For 9 crystals of three elements, the volume per atom, density and lattice thermal conductivity at 300 K below were calculated with PET-MAD-S 1.6 in UPET 0.3.1. The mean atomic mass is not a calculated result. It follows from the formula.

| crystal | structure | volume per atom (Å³) | density (g/cm³) | mean atomic mass (u) | lattice thermal conductivity at 300 K (W/(m K)) |
|---|---|---|---|---|---|
| InAlSb2 | R3m | 32.138 | 5.0 | 96 | 14.5 |
| AlGa3Sb4 | P-43m | 29.086 | 5.2 | 90 | 40.3 |
| KTlO2 | R-3m | 15.724 | 7.3 | 69 | 4.7 |
| CuScO2 | P6_3/mmc | 12.704 | 4.6 | 35 | 24.6 |
| ScAlP2 | P3m1 | 23.385 | 2.4 | 33 | 13.1 |
| SrMg2N2 | P-3m1 | 14.413 | 3.8 | 33 | 10.1 |
| MgZnO2 | P-6m2 | 11.140 | 4.5 | 30 | 30.3 |
| MgAl2S4 | spinel | 18.915 | 2.6 | 30 | 9.8 |
| LiAlO2 | R-3m | 7.950 | 3.4 | 16 | 24.8 |

Crystals with a larger volume per atom mostly have a higher mean atomic mass. The tendency does not hold for MgAl2S4 against CuScO2. With a volume per atom of 18.915 Å³ against 12.704 Å³, MgAl2S4 still has a mean atomic mass of 30 u, which is lower than the 35 u of CuScO2. Averaged over the 4 crystals that contain oxygen, the volume per atom is 11.880 Å³, against 23.587 Å³ for the others. The volume per atom ranges from 7.950 Å³ for LiAlO2 to 32.138 Å³ for InAlSb2.